We now look at 7 crystals that contain scandium. Their formation energy and mean nearest-neighbour distance, as given below, come from PET-OMat-S calculations carried out in UPET.

| crystal | structure | formation energy (eV/atom) | mean nearest-neighbour distance (Å) |
|---|---|---|---|
| YScAlN3 | C2/c | -1.4725 | 2.1458 |
| Y2Sc2AlPN4 | Imm2 | -1.4085 | 2.2151 |
| Sc6Al3GaIn2N12 | P-1 | -1.1588 | 2.1694 |
| ScAl2In3N6 | P31m | -0.6819 | 1.9998 |
| Sc2Ni2N3Cl3 | P-6m2 | -0.6563 | 2.1683 |
| Sc2GaIn3N6 | Cm | -0.4785 | 2.2196 |
| Sc3CoB2C2 | Imm2 | -0.4062 | 1.9191 |

The highest formation energy in the table belongs to Sc3CoB2C2 (-0.4062 eV/atom). The lowest formation energy belongs to YScAlN3 (-1.4725 eV/atom). The formation energy does not follow the mean nearest-neighbour distance in any clear way across this table.